Crystals that contain thorium, calculated formation energy, density of states near the Fermi level and mean nearest-neighbour distance

Below are formation energy, density of states near the Fermi level and mean nearest-neighbour distance of 11 crystals that contain thorium. All values were calculated with r2SCAN+D3(BJ)-ATM in the unnamed plane-wave code.

```json
[
  {"crystal": "ThBi", "structure": "CsCl type", "formation energy (eV/atom)": -0.664, "DOS within 0.2 eV of the Fermi level (states/eV per atom)": 0.990, "mean nearest-neighbour distance (Å)": 3.396},
  {"crystal": "ThSn", "structure": "CsCl type", "formation energy (eV/atom)": -0.444, "DOS within 0.2 eV of the Fermi level (states/eV per atom)": 1.602, "mean nearest-neighbour distance (Å)": 3.346},
  {"crystal": "ThSb", "structure": "CsCl type", "formation energy (eV/atom)": -0.939, "DOS within 0.2 eV of the Fermi level (states/eV per atom)": 0.908, "mean nearest-neighbour distance (Å)": 3.332},
  {"crystal": "Th2Tl", "structure": "I4/mcm", "formation energy (eV/atom)": -0.173, "DOS within 0.2 eV of the Fermi level (states/eV per atom)": 0.969, "mean nearest-neighbour distance (Å)": 3.240},
  {"crystal": "Th2In", "structure": "I4/mcm", "formation energy (eV/atom)": -0.279, "DOS within 0.2 eV of the Fermi level (states/eV per atom)": 0.942, "mean nearest-neighbour distance (Å)": 3.207},
  {"crystal": "ThAs", "structure": "CsCl type", "formation energy (eV/atom)": -1.278, "DOS within 0.2 eV of the Fermi level (states/eV per atom)": 0.773, "mean nearest-neighbour distance (Å)": 3.149},
  {"crystal": "Th2Ag", "structure": "I4/mcm", "formation energy (eV/atom)": -0.067, "DOS within 0.2 eV of the Fermi level (states/eV per atom)": 1.178, "mean nearest-neighbour distance (Å)": 3.101},
  {"crystal": "Th2Al", "structure": "I4/mcm", "formation energy (eV/atom)": -0.258, "DOS within 0.2 eV of the Fermi level (states/eV per atom)": 0.861, "mean nearest-neighbour distance (Å)": 3.080},
  {"crystal": "ThP", "structure": "CsCl type", "formation energy (eV/atom)": -1.340, "DOS within 0.2 eV of the Fermi level (states/eV per atom)": 0.725, "mean nearest-neighbour distance (Å)": 3.069},
  {"crystal": "ThLuAl6", "structure": "P-6m2", "formation energy (eV/atom)": -0.408, "DOS within 0.2 eV of the Fermi level (states/eV per atom)": 0.207, "mean nearest-neighbour distance (Å)": 2.816},
  {"crystal": "ThGaSi", "structure": "I-4m2", "formation energy (eV/atom)": -0.666, "DOS within 0.2 eV of the Fermi level (states/eV per atom)": 0.646, "mean nearest-neighbour distance (Å)": 2.649}
]
```

The highest density of states near the Fermi level belongs to ThSn (1.602 states/eV per atom), the lowest to ThLuAl6 (0.207 states/eV per atom). The density of states near the Fermi level and the mean nearest-neighbour distance tend to rise together: a higher density of states near the Fermi level mostly comes with a larger mean nearest-neighbour distance. The trend fails for Th2Ag against ThSb. Density of states near the Fermi level: 1.178 states/eV per atom and 0.908 states/eV per atom. Mean nearest-neighbour distance: 3.101 Å and 3.332 Å. So Th2Ag has the higher density of states near the Fermi level, yet its mean nearest-neighbour distance is smaller. Replacing one element by the next in its group raises the density of states near the Fermi level at each step: ThP 0.725 states/eV per atom, ThAs 0.773 states/eV per atom, ThSb 0.908 states/eV per atom, ThBi 0.990 states/eV per atom.